### The distance to the site's neighbours and change in volume per atom of point defects in crystals that contain ruthenium

None of the values in this table are measured. The distance to the site's neighbours and change in volume per atom of these 19 point defects in crystals that contain ruthenium come from PBEsol calculations carried out in VASP 6.6.1.

| crystal | crystal structure | defect | mean distance to neighbours (Å) | change in volume (%) |
|---|---|---|---|---|
| ScRuBi2O6 | R3 | Si-doped, cell of 30 atoms | 1.856 | −3.0 |
| Ba2YRuO6 | Fm-3m | Hf-doped, cell of 40 atoms | 2.096 | −1.6 |
| Co3Ru | P6_3/mmc | Fe-doped, cell of 24 atoms | 2.476 | −0.8 |
| IrRu | WC type | 5.56% Fe | 2.676 | −0.4 |
| Ir5Ru3 | Amm2 | 8.33% Cu | 2.695 | −0.3 |
| Ti2TaNbRu4 | R-3m | W-doped, cell of 32 atoms | 2.696 | −0.3 |
| Ba2TiRuO6 | P4/mmm | 16.7% N | 1.930 | −0.1 |
| Al3CuIr2Ru2 | I-4m2 | 8.33% Ge | 2.559 | 0.1 |
| Ru5Si4Ge | R-3m | 8.33% Al | 2.562 | 0.1 |
| Al2PtRu | Heusler | 6.25% Ga | 2.604 | 0.2 |
| PtRu3O8 | Cmmm | 12.5% N | 1.907 | 0.3 |
| RuSi | P2_13 | 12.5% Al | 2.678 | 0.4 |
| RuAs2 | Pnnm | Se-doped, cell of 24 atoms | 2.479 | 0.4 |
| RuBiO3 | R3c | Pb-doped, cell of 30 atoms | 2.629 | 0.9 |
| GaRu | P4/mmm | 6.25% In, −1.5% biaxial strain in the (001) plane | 2.658 | 1.0 |
| Ru2BiAsO6 | R3 | Ni-doped, cell of 30 atoms | 2.085 | 1.3 |
| Ru | hcp | 6.25% Ag | 2.711 | 1.4 |
| Sr2ZrRuO6 | I4/m | 16.7% F | 2.181 | 2.4 |
| AlRu | CsCl type | 12.5% Sc | 2.658 | 2.7 |

The largest distance to the site's neighbours in the table belongs to Ru with 6.25% Ag, at 2.711 Å, and the smallest to Si-doped ScRuBi2O6, at 1.856 Å. The distance to the site's neighbours and the change in volume per atom of these crystals do not follow each other in any clear way.